**Crystals of four elements and their calculated Debye temperature, minimum optical phonon frequency and longitudinal speed of sound**

In this exercise we examine 13 crystals of four elements. The table reports their Debye temperature, minimum optical phonon frequency and longitudinal speed of sound, each calculated with PET-OMat-S as implemented in UPET.

```
crystal,elastic Debye temperature (K),min. optical phonon at Γ (cm⁻¹),longitudinal speed of sound (km/s)
Ga2InAuSb4 (Pmm2),152,27,3.11
Ba2CuWSe6 (I4/m),156,-55,3.14
Zn7HgTe7Se (Pm),202,19,3.47
Ag2GePbS4 (C2/m),208,-77,3.77
NaSbSeS (R3m),251,58,3.93
Be4CdTeS4 (R3m),353,29,5.09
Co6Ni2SiGe3 (P3m1),316,62,5.27
TaNbW2C4 (P2/m),537,-145,6.49
TaNbWC3 (Imm2),563,70,6.65
W3MoSi7Ge (Amm2),559,128,6.69
Nb2W3C2N3 (Pm),647,156,7.32
MnCoNi2B4 (Pm),698,187,7.74
Ti2NbSiC2 (P-6m2),694,83,8.27
```

A general tendency may be observed here: the higher the minimum optical phonon frequency, the higher, as a rule, the longitudinal speed of sound. One exception is Ga2InAuSb4. Its minimum optical phonon frequency of 27 cm⁻¹ exceeds the -145 cm⁻¹ of TaNbW2C4, while its longitudinal speed of sound, at 3.11 km/s, is lower than that of TaNbW2C4, at 6.49 km/s. The minimum optical phonon frequency ranges from -145 cm⁻¹ for TaNbW2C4 to 187 cm⁻¹ for MnCoNi2B4.

The phonon frequencies in the table include negative values. These correspond to imaginary frequencies, so the structure cannot be regarded as stable in this form.